**Calculated maximum atomic spin moments for crystals of space group R-3m**

The table lists the maximum atomic spin moments of 12 crystals of space group R-3m, calculated with r2SCAN in the unnamed plane-wave code. We relax all structures with PBE before these calculations. The mean atomic mass column reflects the formula of each crystal, not a computed value.

| crystal | mean atomic mass (u) | max. spin moment of an atom (μB) |
|---|---|---|
| FeNi4S8 | 42.08 | 3.33 |
| CoRu | 80.00 | 1.99 |
| GdYP2 | 77.03 | 7.01 |
| Mn3SnN | 59.51 | 2.90 |
| GdYBi2 | 166.03 | 7.08 |
| CaNi4S8 | 40.87 | 1.27 |
| Mn2GaTlCo4 | 77.46 | 3.25 |
| Li4Co3RuO8 | 27.10 | 0.64 |
| Mn3SnAs | 71.69 | 3.23 |
| GdYAs2 | 99.00 | 7.02 |
| Mn2Fe4HgGe | 75.81 | 2.90 |
| GdYSb2 | 122.42 | 7.06 |

At 7.08 μB, the maximum atomic spin moment of GdYBi2 is the largest in the set. Li4Co3RuO8 has the smallest, 0.64 μB. A higher mean atomic mass usually goes with a larger maximum atomic spin moment in this set.

CoRu and FeNi4S8 go the other way. CoRu has the higher mean atomic mass, 80.00 u against 42.08 u, and still its maximum atomic spin moment is smaller, 1.99 μB against 3.33 μB. The mean maximum atomic spin moment is 7.04 μB over the 4 crystals that contain gadolinium and 2.44 μB over the others. Moving one element down its group, the maximum atomic spin moment rises at each step: GdYP2 7.01 μB, GdYAs2 7.02 μB, GdYSb2 7.06 μB, GdYBi2 7.08 μB. GdYP2 and Mn2GaTlCo4 agree closely in mean atomic mass at 77.03 u and 77.46 u, but their maximum atomic spin moments of 7.01 μB and 3.25 μB are clearly apart.